# Table of density and volume per atom for crystals of space group Fd-3m

The following table holds calculated values of the density and volume per atom for 9 crystals of space group Fd-3m. The calculations were done with LDA in CP2K. The mean atomic mass is listed for reference. It follows from the formula and is not a result of the calculations. As is usual for LDA, the volumes are expected to be slightly smaller than measured, and the densities accordingly slightly too high.

```
crystal	density (g/cm³)	mean atomic mass (u)	volume per atom (Å³)
Ni3O4	6.4	34	8.9
Ge3N4	6.8	39	9.6
Zr2CO	7.3	53	12.0
La2Ti2O7	5.9	44	12.4
Ti2Si	4.2	41	16.3
MnS2	4.0	40	16.4
TiS2	3.5	37	17.8
GeO2	2.9	35	19.9
Ga3Te4	6.1	103	27.8
```

The density ranges from 2.9 g/cm³ for GeO2 to 7.3 g/cm³ for Zr2CO. A tendency can be seen for the volume per atom to be smaller where the density is higher. This does not hold for Ga3Te4 and MnS2. The density of Ga3Te4 is higher (6.1 g/cm³ against 4.0 g/cm³), but its volume per atom is larger, at 27.8 Å³ against 16.4 Å³. The atoms of Ga3Te4 are heavier on average than those of MnS2 (103 u against 40 u). As density is the mean atomic mass over the volume per atom, this is why Ga3Te4 is the denser crystal even though its atoms take up more room.